Table of Young's modulus, elastic constant C12 and transverse speed of sound for crystals of space group R-3m

For 16 crystals of space group R-3m, I calculated the Young's modulus, elastic constant C12 and transverse speed of sound with PET-OMat-S in UPET. The results are in the table below.

```
crystal     Young's modulus (GPa)  C12 (GPa)  transverse speed of sound (km/s)
MoSn3S8                     53.55       17.4                              2.33
Al4Te3                      63.97       21.9                              2.33
CaGe2                       84.75       26.1                              2.87
CdNiTe2                     58.53       30.1                              1.71
Zr2FeNi3                   152.34       65.0                              2.68
TiMoSi2                     95.17       86.8                              2.58
Sc2Fe17C3                  171.94       89.4                              3.13
CuRhO2                      90.40       92.6                              2.16
ZrSi3Ge2N8                 386.63       97.8                              5.61
AlNiCu2                    139.86      100.0                              2.71
AlNi2Cu2                   150.99      104.7                              2.73
Fe2CoPd                    109.95      121.4                              2.08
Nb2Ni3Ag                   181.37      130.8                              2.73
IrRuSi4                    129.15      138.7                              2.55
ZrNb6N7                    243.05      188.7                              3.38
HfNb6N7                    253.81      191.2                              3.27
```

The transverse speed of sound and the Young's modulus tend to rise together: crystals with a higher transverse speed of sound mostly show a higher Young's modulus. For CaGe2 and Zr2FeNi3 the tendency is reversed. The transverse speed of sound is 2.87 km/s for CaGe2 and 2.68 km/s for Zr2FeNi3, while the Young's modulus is 84.75 GPa and 152.34 GPa, so that the Young's modulus of CaGe2 is lower despite its higher transverse speed of sound. Another exception is MoSn3S8, whose transverse speed of sound of 2.33 km/s is higher than that of Fe2CoPd (2.08 km/s), while its Young's modulus (53.55 GPa) is nonetheless lower than the value for Fe2CoPd (109.95 GPa). In the table, ZrSi3Ge2N8 has the highest transverse speed of sound and CdNiTe2 the lowest transverse speed of sound, with values of 5.61 km/s and 1.71 km/s respectively. The mean transverse speed of sound is 4.09 km/s for the 3 crystals that contain nitrogen, against 2.51 km/s for the rest.